# Crystals that contain tellurium: shear modulus, elastic constant C44 and elastic constant C11

The shear modulus, elastic constant C44 and elastic constant C11 given here for 9 crystals that contain tellurium are computed values. They come from r2SCAN calculations carried out with the unnamed code.

| crystal | structure | shear modulus (GPa) | C44 (GPa) | C11 (GPa) |
|---|---|---|---|---|
| Eu3Te2S | P-3m1 | 29.0 | 39.7 | 75.5 |
| GaAg2BTe4 | I-4 | 20.6 | 26.5 | 75.2 |
| GaInTe3 | R32 | 8.5 | 4.1 | 72.3 |
| CdHg2Te2Se | P3m1 | 13.6 | 11.8 | 65.9 |
| Sn4Te3S5 | R3m | 18.1 | 16.9 | 64.6 |
| HgCdTe2 | R3m | 13.9 | 11.9 | 63.1 |
| AlCu2AgTe4 | I-42m | 9.8 | 13.7 | 60.5 |
| ZnAl2Te4 | P-42m | 23.0 | 29.5 | 58.5 |
| HgTe | P3_221 | 9.7 | 14.9 | 24.3 |

The shear modulus generally increases with the elastic constant C44. This holds for most, though not necessarily all, of the crystals. Compare HgTe with CdHg2Te2Se. The elastic constant C44 is 14.9 GPa for HgTe and 11.8 GPa for CdHg2Te2Se. The shear modulus, however, is 9.7 GPa for HgTe and 13.6 GPa for CdHg2Te2Se, so that of HgTe is lower. The elastic constant C44 of Eu3Te2S is the highest in this set, at 39.7 GPa. At the other end, GaInTe3 has an elastic constant C44 of 4.1 GPa.